Computed lattice parameters a for crystals of space group Pmmm that contain germanium

This table gives calculated lattice parameters a for 6 crystals of space group Pmmm that contain germanium. The calculations used LAK and were run in VASP. Mean atomic masses were taken from the formulas rather than calculated.

```
crystal   mean atomic mass (u)  a (Å)
Zr3GeO8                   39.5   3.20
Ta2SiGe                  115.7   3.61
Ti2SiGe                   49.1   3.68
Hf2SiGe                  114.4   3.78
Zr2SiGe                   70.8   3.82
ZrTiSiGe                  60.0   3.85
```

Of all entries, ZrTiSiGe has the largest lattice parameter a (3.85 Å) and Zr3GeO8 the smallest lattice parameter a (3.20 Å). Sorting by mean atomic mass leaves the lattice parameter a scattered without a visible pattern.